Calculated mean nearest-neighbour distance and surface energy of films with (100) faces that contain nitrogen

Listed here are the mean nearest-neighbour distance and surface energy of 8 films with (100) faces that contain nitrogen, each value calculated with PET-MAD-S 1.6 in UPET.

```
crystal       crystal structure    film  mean nearest-neighbour distance (Å)  surface energy (J/m²)
HfTiN(100)               Pmn2_1   4.7 Å                               2.0278                  2.640
Ti4CN(100)                I-4m2   8.3 Å                               2.0434                  2.175
TaNbN2(100)                Imm2   4.4 Å                               2.1041                  3.337
AlIn2N3(100)             Cmc2_1  10.3 Å                               1.9622                  1.627
Ti4MoN5(100)               C2/m   8.6 Å                               2.0034                  2.865
WMoN2(100)                 Pnnm   7.3 Å                               2.1033                  2.233
TaNbCN(100)                Imm2   7.5 Å                               2.1420                  3.230
Ti5NbN6(100)               C2/m   9.0 Å                               2.0575                  2.926
```

No crystal here has a mean nearest-neighbour distance above that of TaNbCN(100) (2.1420 Å) or below that of AlIn2N3(100) (1.9622 Å). The mean nearest-neighbour distance tends to grow with the surface energy, with some exceptions. I note Ti4MoN5(100) and Ti4CN(100) as one departure from the rule. The surface energy of Ti4MoN5(100) (2.865 J/m²) is higher than that of Ti4CN(100) (2.175 J/m²), and still its mean nearest-neighbour distance, 2.0034 Å, is smaller than 2.0434 Å.